Below are 10 films that contain titanium with their density of states near the Fermi level and work function, each calculated with PBEsol using Quantum ESPRESSO. The crystal structures were relaxed beforehand with PBE.

\begin{tabular}{lrrrr}
\hline
crystal & crystal structure & film & DOS within 0.2 eV of the Fermi level (states/eV per atom) & work function (eV) \\
\hline
Ti2AuPt(100) & – & 9 Å, Au at the surface & 1.2 & 4.672 \\
TiPt(100) & Pmma & 11.6 Å & 1.2 & 4.348 \\
TiNi(100) & – & 8 Å, Ti at the surface & 1.0 & 3.262 \\
TiCo(110) & CsCl type & 10.5 Å & 0.9 & 4.182 \\
TiNbO4(010) & Cmmm & 6.8 Å & 0.7 & 4.262 \\
TiSi(100) & Pnma & 13.1 Å & 0.6 & 3.014 \\
ZrTi4N5(001) & I4/m & 8.7 Å & 0.5 & 2.764 \\
TiN(110) & rock salt & 13.5 Å & 0.4 & 3.213 \\
Ti2TeO3(100) & – & 9 Å, Te at the surface & 0.4 & 4.688 \\
TiIrO4(100) & I-4m2 & 7.7 Å & 0.3 & 5.883 \\
\hline
\end{tabular}

Sorting the crystals by density of states near the Fermi level does not put them in any recognizable order of work function.